### Computed densities of states near the Fermi level of selected crystals that contain lithium

For 11 crystals that contain lithium, the densities of states near the Fermi level given here were calculated with PBE, using FLEUR. Structural relaxation had been done earlier, with PBEsol. The mean atomic mass is taken from the formula of each crystal, not from the calculations.

```
crystal                mean atomic mass (u)  DOS within 0.2 eV of the Fermi level (states/eV per atom)
LiMg (CsCl type)                      15.62                                                       0.41
Li3Ga (Fm-3m)                         22.64                                                       0.39
LiAu (CsCl type)                     101.95                                                       0.25
LiMgBi (P4/nmm)                       80.08                                                       0.21
LiTlGe (P6_3mc)                       94.65                                                       0.18
LiAg2Sb (Heusler)                     86.11                                                       0.12
LiHg3O2 (R-3m)                       106.78                                                       0.24
Li2I3 (R-3c)                          78.92                                                       0.97
LiMg2 (P-3m1)                         18.52                                                       0.44
LiZn (CsCl type)                      36.16                                                       0.30
LiMgBi (half-Heusler)                 80.08                                                       0.25
```

Among these crystals, Li2I3 has the highest density of states near the Fermi level, at 0.97 states/eV per atom, and LiAg2Sb the lowest, at 0.12 states/eV per atom. In general, the mean atomic mass tends to be lower where the density of states near the Fermi level is higher, though not in every case. Not every pair follows the pattern. For LiHg3O2 and LiAg2Sb, the densities of states near the Fermi level are 0.24 states/eV per atom and 0.12 states/eV per atom, so LiHg3O2 has the higher density of states near the Fermi level, yet the mean atomic masses are 106.78 u and 86.11 u, and the mean atomic mass of LiHg3O2 is the higher one.